The formation energy, volume per atom and density of states near the Fermi level of some crystals of space group R-3m that contain bismuth

This table covers 11 crystals of space group R-3m that contain bismuth. For each one it gives the formation energy, volume per atom and density of states near the Fermi level. We calculated these with PBEsol, using VASP 6.6.1.

| crystal | formation energy (eV/atom) | volume per atom (Å³) | DOS within 0.2 eV of the Fermi level (states/eV per atom) |
|---|---|---|---|
| TaBiTe4 | -0.114 | 28.74 | 0.66 |
| Bi3Sb2Te5 | -0.052 | 31.06 | 0.56 |
| GaBi | 0.149 | 25.45 | 0.54 |
| Cd6BiAs3 | 0.139 | 25.95 | 0.41 |
| HfCdBi2 | 0.002 | 26.95 | 0.41 |
| LiBi | -0.357 | 23.35 | 0.38 |
| CuBiTe2 | -0.057 | 25.70 | 0.36 |
| CaZrPd4Bi2 | -0.605 | 19.69 | 0.25 |
| Lu2BiAs | -1.082 | 25.28 | 0.19 |
| La2BiSb | -1.158 | 34.36 | 0.16 |
| Y2BiSb | -1.080 | 29.45 | 0.16 |

The highest formation energy belongs to GaBi, with 0.149 eV/atom. The lowest formation energy belongs to La2BiSb, with -1.158 eV/atom. Crystals with a higher density of states near the Fermi level mostly have a higher formation energy as well. This is a trend, not a strict rule. TaBiTe4 and Cd6BiAs3 go against this trend. The density of states near the Fermi level of TaBiTe4 is higher (0.66 states/eV per atom against 0.41 states/eV per atom). But its formation energy is lower (-0.114 eV/atom against 0.139 eV/atom).